Calculations with PET-MAD-S 1.6 in UPET give the transverse speed of sound and formation energy of 11 crystals of space group Imm2. The table collects the results.

| crystal | transverse speed of sound (km/s) | formation energy (eV/atom) |
|---|---|---|
| GaInBSb3 | 2.3 | 0.12 |
| AlW2Mo | 2.9 | −0.02 |
| ScHfW2Mo2 | 2.6 | −0.09 |
| GaIn4Sb5 | 2.0 | −0.23 |
| B5SbP4 | 6.0 | −0.27 |
| Al5As2P3 | 3.9 | −0.68 |
| Zn5Te2Se3 | 2.2 | −0.75 |
| Al5P4N | 4.8 | −0.77 |
| Mg3CdHgSe5 | 1.9 | −1.08 |
| TiTaS2 | 3.3 | −1.26 |
| YScInN3 | 4.1 | −1.36 |

Of all entries, GaInBSb3 has the highest formation energy (0.12 eV/atom). At the other end stands YScInN3, with −1.36 eV/atom. No clear connection between the transverse speed of sound and the formation energy can be seen here. Of the crystals listed, 3 contain antimony. Their mean formation energy is −0.13 eV/atom. The mean for the remainder is −0.75 eV/atom.